The table below lists the density of states near the Fermi level and work function of 7 films that contain aluminium, all calculated with PBE+D3 in CP2K. Before these calculations, the structures were relaxed using PBE, which is not the method used for the values here.

```
crystal,crystal structure,film,DOS within 0.2 eV of the Fermi level (states/eV per atom),work function (eV)
Lu2Al2InAs(010),Amm2,6.3 Å,0.5,3.944
MgAlAg2(110),Heusler,4.6 Å,0.3,4.098
LiAl3(111),Cu3Au type,14.0 Å,0.4,4.128
AlAg(100),P2/m,13.5 Å,0.3,4.233
CaAlSi(11-20),P-6m2,8.4 Å,0.5,4.323
Al2Si(10-10),CdI2 type,22.2 Å,0.4,4.348
Al4Cu(001),C2/m,5.9 Å,0.4,4.605
```

Across the table, the density of states near the Fermi level does not follow the work function in any clear way.